The table below collects the calculated density of states near the Fermi level, work function and surface energy of 10 films with (001) faces, obtained with PBEsol in Quantum ESPRESSO.

```
crystal       crystal structure    film  DOS within 0.2 eV of the Fermi level (states/eV per atom)  work function (eV)  surface energy (J/m²)
NbIrSi(001)                Pnma   7.3 Å                                                        0.8                4.54                    3.1
Co(001)                     fcc  10.4 Å                                                        1.1                4.80                    3.0
Fe(001)                     bcc   7.0 Å                                                        1.1                4.02                    2.9
TiIrSi2(001)             P2_1/m  12.0 Å                                                        0.6                4.96                    2.1
ScSi(001)                  Cmcm   5.5 Å                                                        1.1                3.71                    1.7
VC(001)               rock salt  14.4 Å                                                        0.6                4.34                    1.5
Au8Pt(001)               I4/mmm   4.1 Å                                                        0.3                5.51                    1.4
ScBi(001)             rock salt  12.0 Å                                                        0.2                4.24                    0.6
YSe(001)              rock salt  11.4 Å                                                        0.5                2.90                    0.5
AuSb2(001)                 Pa-3  10.0 Å                                                        0.4                4.33                    0.4
```

Broadly, the surface energy and the density of states near the Fermi level move in the same direction: the higher the one, the higher the other, with some exceptions. Against this tendency, NbIrSi(001) has a higher surface energy than Fe(001) (3.1 J/m² against 2.9 J/m²) but a lower density of states near the Fermi level (0.8 states/eV per atom against 1.1 states/eV per atom).